In the following table, 11 point defects in crystals that contain oxygen are compared by their maximum gap near the Fermi level and maximum atomic spin moment. These values come from calculations with r2SCAN+rVV10 in VASP. The crystal structures used here had been relaxed beforehand with a different method, PBEsol.

| crystal | crystal structure | defect | max. gap near the Fermi level (eV) | max. spin moment of an atom (μB) |
|---|---|---|---|---|
| MnNiO3 | R-3 | Mn vacancy, cell of 39 atoms | 0.29 | 2.7 |
| Ta2O5 | Pmmn | 10% N | 0.31 | 0.7 |
| K2NiO2 | I4/mmm | Cu interstitial, −1% biaxial strain in the (001) plane, cell of 26 atoms | 0.64 | 1.3 |
| Ba2SrTi3O9 | P4mm | Ti vacancy (site 3 of 3), cell of 29 atoms | 1.99 | 0.5 |
| Al2O3 | R-3c | As-doped, cell of 40 atoms | 2.62 | 0.4 |
| YCd2BiBr2O4 | Pm | 25% S | 2.62 | 0.4 |
| LiTaO3 | Cmcm | Sn-doped, cell of 30 atoms | 2.85 | 0.7 |
| ZrHfO4 | P2_1/c | Zr vacancy, cell of 35 atoms | 3.99 | 0.5 |
| CaSiO3 | P-1 | B-doped, cell of 30 atoms | 4.47 | 0.5 |
| Li2O | antifluorite | Li vacancy, cell of 47 atoms | 5.78 | 0.1 |
| LiBO2 | P2_1/c | Li vacancy, cell of 31 atoms | 5.94 | 0.3 |

Looking at the maximum gap near the Fermi level, the two ends of the range are the Li vacancy in LiBO2 with 5.94 eV and the Mn vacancy in MnNiO3 with 0.29 eV. In most cases, a crystal with a larger maximum gap near the Fermi level has a smaller maximum atomic spin moment. Sn-doped LiTaO3 and the Ti vacancy in Ba2SrTi3O9 go against this tendency. Sn-doped LiTaO3 has the larger maximum gap near the Fermi level of the two (2.85 eV against 1.99 eV), but its maximum atomic spin moment (0.7 μB) is larger than that of the Ti vacancy in Ba2SrTi3O9 (0.5 μB).